This table collects calculated minimum direct gaps for 8 crystals of space group C2. The method throughout is rVV10, and the program is VASP. The mean atomic mass listed here follows from the formula alone and is not an output of the calculations.

```
crystal  minimum direct gap (eV)  mean atomic mass (u)
Si2CO6                       6.1                    18
Si2GeO6                      4.4                    25
TiSi2O6                      4.3                    22
Si2SnO6                      3.1                    30
AgBP2S6                      1.1                    37
NbBr2O                       0.9                    67
AsSe2                        0.8                    78
BiTeS2                       0.5                   100
```

Broadly, the mean atomic mass moves against the minimum direct gap: a larger minimum direct gap mostly goes with a lower mean atomic mass. Compare Si2GeO6 with TiSi2O6: the minimum direct gap of Si2GeO6 is larger (4.4 eV against 4.3 eV), while its mean atomic mass is higher (25 u against 22 u). This runs against the tendency. For the 4 crystals that contain silicon, the mean minimum direct gap comes to 4.5 eV. The remaining crystals give a mean of 0.8 eV.